**Band gap and surface energy of films that contain rubidium**

Listed below are 9 films that contain rubidium together with their band gap and surface energy, each obtained from an LDA calculation in VASP.

\begin{tabular}{lrrrr}
\hline
crystal & crystal structure & film & band gap (eV) & surface energy (J/m²) \\
\hline
RbC8(10-10) & P6/mmm & 17.1 Å & 0.00 & 3.01 \\
RbFeMo2O8(10-10) & P-3m1 & 14.6 Å & 0.00 & 1.82 \\
RbKRe4As4(010) & C2/m & 4.0 Å & 0.00 & 1.37 \\
Rb2PdTe2(100) & Immm & 4.0 Å & 0.00 & 0.55 \\
RbLaF4(11-20) & R-3m & 6.2 Å & 5.73 & 0.53 \\
RbLiO(11-20) & P6\_3/mmc & 3.4 Å & 0.96 & 0.35 \\
RbGaF4(100) & I-4m2 & 3.7 Å & 4.51 & 0.25 \\
RbBr(110) & CsCl type & 22.4 Å & 3.74 & 0.24 \\
RbF(001) & rock salt & 8.2 Å & 5.13 & 0.23 \\
\hline
\end{tabular}

Crystals with a larger band gap tend, on the whole, to have a lower surface energy. An exception is RbLaF4(11-20) compared with RbBr(110): although the band gap of RbLaF4(11-20) is larger (5.73 eV against 3.74 eV), its surface energy is higher (0.53 J/m² against 0.24 J/m²). Averaged over the 3 crystals that contain fluorine, the band gap is 5.12 eV. For the remaining crystals the average is 0.78 eV.